Distance to the site's neighbours, change in volume per atom and maximum gap near the Fermi level of point defects in crystals that contain aluminium

Below are the distance to the site's neighbours, change in volume per atom and maximum gap near the Fermi level for 9 point defects in crystals that contain aluminium. All values were calculated with LDA using CP2K 2026.2.

```
crystal      crystal structure                                                              defect  mean distance to neighbours (Å)  change in volume (%)  max. gap near the Fermi level (eV)
AlSb               zinc blende                                          Ga-doped, cell of 54 atoms                           2.6326                  -0.1                               1.067
AlGa2In3P6                P3m1                                                            5.56% Ge                           2.5311                   0.4                               0.220
Al5InSb6                    Pm                                          Ge-doped, cell of 24 atoms                           2.4659                  -1.9                               0.929
InAlSb2                    R3m  Cd-doped, −1% biaxial strain in the (0001) plane, cell of 28 atoms                           2.7370                   0.1                               0.520
Al2Se2BrCl                Pmm2                   12.5% Sb, −1.2% biaxial strain in the (001) plane                           2.6622                   1.8                               0.559
GaAlN2                    P3m1                                                            12.5% Sn                           2.0783                   3.0                               2.358
AlGaO3                      Cm                                                              25% Sn                           2.1353                   5.9                               2.310
Al2GaIn2Sb5                 Cm                                                              25% Hg                           2.7559                  -0.6                               0.251
Al4Sb2AsP                  R3m                                          Si-doped, cell of 32 atoms                           2.4228                   0.4                               0.690
```

GaAlN2 with 12.5% Sn has the largest maximum gap near the Fermi level in the table, 2.358 eV, and AlGa2In3P6 with 5.56% Ge the smallest, 0.220 eV. In most cases, a crystal with a larger distance to the site's neighbours has a smaller maximum gap near the Fermi level. Compare Ga-doped AlSb with Si-doped Al4Sb2AsP. The distance to the site's neighbours of Ga-doped AlSb is larger (2.6326 Å against 2.4228 Å), while its maximum gap near the Fermi level is larger (1.067 eV against 0.690 eV). A second exception involves Cd-doped InAlSb2 and AlGa2In3P6 with 5.56% Ge. Cd-doped InAlSb2 has the larger distance to the site's neighbours (2.7370 Å against 2.5311 Å), yet its maximum gap near the Fermi level of 0.520 eV is larger than the 0.220 eV found for AlGa2In3P6 with 5.56% Ge.